Results for crystals that contain tin, band gap and mean nearest-neighbour distance

This log entry collects the band gap and mean nearest-neighbour distance of 8 crystals that contain tin, calculated at the MS-B86bl level in VASP 6.6.1.

```
crystal,structure,band gap (eV),mean nearest-neighbour distance (Å)
TiSnO4,I4_1md,2.1,1.987
SiSn6O8,F-43m,1.5,1.957
SnO2,rutile,1.1,2.082
BaSnO3,cubic perovskite,0.9,2.256
SiSn,P3m1,0.6,2.614
Ag8Sn,I4/mmm,0.0,2.892
Ag4Au4Sn,Imm2,0.0,2.888
Zr3Sn,I4/mmm,0.0,3.073
```

Mean band gap: 1.4 eV for the 4 crystals that contain oxygen, 0.1 eV for all others. On the whole, band gap and mean nearest-neighbour distance move in opposite directions. Where the band gap is larger, the mean nearest-neighbour distance is mostly smaller. An exception is TiSnO4 against SiSn6O8. Its band gap is larger (2.1 eV against 1.5 eV), yet its mean nearest-neighbour distance is larger (1.987 Å against 1.957 Å).